Maximum zone-centre phonon frequency without LO shift and entropy at 298 K computed for crystals of three elements

Below are the maximum zone-centre phonon frequency without LO shift and entropy at 298 K of 20 crystals of three elements. The calculations used PBEsol as implemented in VASP.

| crystal | structure | max. phonon at Γ, no LO shift (cm⁻¹) | entropy at 298 K (J/(K·mol of atoms)) |
|---|---|---|---|
| GaB2P3 | P3m1 | 749.9 | 15.86 |
| ScInN2 | I-42d | 608.5 | 20.19 |
| TiSiSe | P4/nmm | 402.7 | 23.93 |
| LiAl2Ir | Heusler | 446.8 | 24.68 |
| Al3BAs4 | R3m | 625.5 | 25.59 |
| Al2NiMo | Heusler | 328.0 | 28.04 |
| TaSiGe | P4/nmm | 444.7 | 28.25 |
| Ga2InP3 | P3m1 | 368.7 | 28.60 |
| AlNiCu2 | F-43m | 315.2 | 30.41 |
| AlGa2As3 | P3m1 | 363.8 | 31.37 |
| KAgF4 | I4/mcm | 587.6 | 31.72 |
| LiHgP | half-Heusler | 267.4 | 33.94 |
| In3As2N | I-4m2 | 380.9 | 34.96 |
| MgNi2Sb | Heusler | 284.2 | 35.88 |
| Ni2AgSn | Heusler | 209.8 | 37.65 |
| TlNi2S2 | I4/mmm | 316.4 | 39.53 |
| NaInSe2 | R-3m | 201.1 | 39.80 |
| ZnIn2Se4 | I-4 | 215.7 | 39.96 |
| BaLiBi | P6_3/mmc | 318.9 | 43.53 |
| YZnPb | half-Heusler | 175.0 | 45.96 |

Crystals with a higher maximum zone-centre phonon frequency without LO shift mostly have a lower entropy at 298 K. KAgF4 and Al2NiMo go against this tendency. KAgF4 has the higher maximum zone-centre phonon frequency without LO shift (587.6 cm⁻¹ against 328.0 cm⁻¹), yet its entropy at 298 K is higher: 31.72 J/(K·mol of atoms) against 28.04 J/(K·mol of atoms).

In3As2N is another exception: it has the higher maximum zone-centre phonon frequency without LO shift (380.9 cm⁻¹ against 315.2 cm⁻¹ for AlNiCu2), yet its entropy at 298 K is higher (34.96 J/(K·mol of atoms) against 30.41 J/(K·mol of atoms)). With a maximum zone-centre phonon frequency without LO shift of 315.2 cm⁻¹ for AlNiCu2 and 318.9 cm⁻¹ for BaLiBi, the two are close, yet their entropies at 298 K differ: 30.41 J/(K·mol of atoms) against 43.53 J/(K·mol of atoms).